## A table of band gap, electron affinity, surface energy and ionisation energy for films that contain zinc

We calculated the band gap, electron affinity, surface energy and ionisation energy of 9 films that contain zinc with PBEsol in Quantum ESPRESSO and list the results below.

| crystal | crystal structure | film | band gap (eV) | electron affinity (eV) | surface energy (J/m²) | ionisation energy (eV) |
|---|---|---|---|---|---|---|
| Zn2BeS3(11-20) | P3m1 | 7.3 Å | 2.995 | 3.219 | 0.50 | 6.214 |
| ZnS(110) | zinc blende | 3.8 Å | 2.831 | 3.253 | 0.43 | 6.084 |
| MgZnTe2(11-20) | P3m1 | 8.8 Å | 2.248 | 3.361 | 0.29 | 5.608 |
| ZnCdTe2(110) | I-42d | 8.9 Å | 1.603 | 3.642 | 0.30 | 5.245 |
| Zn4CdS5(11-20) | R3m | 7.7 Å | 2.332 | 3.820 | 0.44 | 6.152 |
| MgZnHgTe3(11-20) | P3m1 | 9.0 Å | 1.438 | 3.886 | 0.25 | 5.323 |
| MgZn3O4(11-20) | P3m1 | 4.9 Å | 1.907 | 3.954 | 1.17 | 5.862 |
| Zn4CdSe5(11-20) | R3m | 8.1 Å | 1.721 | 3.985 | 0.36 | 5.706 |
| ZnCd3Se4(11-20) | P3m1 | 8.4 Å | 1.638 | 4.204 | 0.28 | 5.842 |

Crystals with a higher ionisation energy tend to have a higher surface energy as well. Zn4CdS5(11-20) is an exception: its ionisation energy is higher than that of MgZn3O4(11-20) (6.152 eV against 5.862 eV), yet its surface energy is lower (0.44 J/m² against 1.17 J/m²). Comparing ZnCd3Se4(11-20) with ZnCdTe2(110) gives a further deviation, since ZnCd3Se4(11-20) combines the higher ionisation energy (5.842 eV, against 5.245 eV for ZnCdTe2(110)) with the lower surface energy (0.28 J/m², against 0.30 J/m²).